## Crystals that contain germanium: Fermi velocity, density, volume per atom and density of states near the Fermi level

The table lists the Fermi velocity, density, volume per atom and density of states near the Fermi level of 7 crystals that contain germanium, calculated with PBE in the unnamed code.

\begin{tabular}{lrrrrr}
\hline
crystal & structure & mean Fermi velocity (×10⁵ m/s) & density (g/cm³) & volume per atom (Å³) & DOS within 0.2 eV of the Fermi level (states/eV per atom) \\
\hline
GeSn2C & P-4m2 & 3.7 & 5.9 & 22.6 & 0.19 \\
SiGe2C & Pmm2 & 9.1 & 4.7 & 16.3 & 0.23 \\
ZnGeSb2 & R3m & 5.0 & 5.3 & 29.7 & 0.23 \\
ScZn2Ge & P4/mmm & 8.5 & 6.1 & 16.8 & 0.29 \\
ZrZn2Ge & P4/mmm & 6.9 & 7.3 & 16.8 & 0.35 \\
VCu2Ge & P4/mmm & 3.1 & 7.9 & 13.1 & 0.56 \\
VZn2Ge & P4/mmm & 2.8 & 7.3 & 14.5 & 0.88 \\
\hline
\end{tabular}

A higher density of states near the Fermi level usually goes with a smaller volume per atom in this set. One exception is ScZn2Ge compared with SiGe2C. Its density of states near the Fermi level is higher (0.29 states/eV per atom against 0.23 states/eV per atom), while its volume per atom is larger (16.8 Å³ against 16.3 Å³).